## Crystals of three elements, calculated Young's modulus, transverse speed of sound and volume per atom

The table below lists the Young's modulus, transverse speed of sound and volume per atom of 20 crystals of three elements, calculated with MACE-MPA-0 in MACE. The mean atomic mass was not a result of the calculations. It follows from the formula.

| crystal | structure | mean atomic mass (u) | Young's modulus (GPa) | transverse speed of sound (km/s) | volume per atom (Å³) |
|---|---|---|---|---|---|
| Al4Ga3Tl | R-3m | 65.18 | 26 | 1.277 | 19.118 |
| In2SeS | P4/nmm | 85.17 | 40 | 1.664 | 24.568 |
| SrSn2Pb | P4/mmm | 133.06 | 47 | 1.584 | 30.084 |
| Sn4Se5S3 | Cm | 80.49 | 52 | 2.020 | 26.414 |
| LiInGe | half-Heusler | 64.80 | 56 | 2.084 | 21.527 |
| BaTeO4 | I4_1/a | 54.82 | 64 | 2.197 | 17.962 |
| Zn4CuO5 | Imm2 | 40.51 | 86 | 2.393 | 12.363 |
| ZrGeO4 | P2/c | 37.98 | 88 | 2.512 | 12.792 |
| Ti2AlCo | P4/mmm | 45.41 | 116 | 2.851 | 14.419 |
| ZrGeO3 | Pnma | 42.37 | 127 | 2.956 | 12.944 |
| TaRuSe4 | P2_1/c | 99.65 | 134 | 2.447 | 19.760 |
| Sc2NbO5 | Cmc2_1 | 32.85 | 137 | 3.548 | 13.429 |
| Ti4Al6Co7 | Im-3m | 45.05 | 150 | 3.171 | 13.455 |
| Fe5Rh4Ir | P4/m | 88.31 | 156 | 2.304 | 13.715 |
| Mg6MnO8 | Fm-3m | 21.92 | 224 | 5.083 | 10.258 |
| FePdPt2 | Pmmm | 138.11 | 243 | 2.450 | 14.899 |
| Ta2Al3Co | R-3m | 83.63 | 259 | 3.313 | 14.814 |
| Fe2CoNi9 | Cmmm | 58.24 | 271 | 3.471 | 11.101 |
| TaIr2Mo | P4/mmm | 165.34 | 356 | 2.772 | 15.487 |
| HfTa3C4 | Pm-3m | 96.17 | 566 | 4.055 | 11.451 |

Of the crystals in the table, Mg6MnO8 had the highest transverse speed of sound (5.083 km/s) and Al4Ga3Tl the lowest transverse speed of sound (1.277 km/s). As a tendency, a higher transverse speed of sound went with a higher Young's modulus in this table. The trend did not hold for Sc2NbO5 and TaIr2Mo: Sc2NbO5 had the higher transverse speed of sound (3.548 km/s, against 2.772 km/s for TaIr2Mo), but its Young's modulus, 137 GPa, was lower than that of TaIr2Mo, 356 GPa.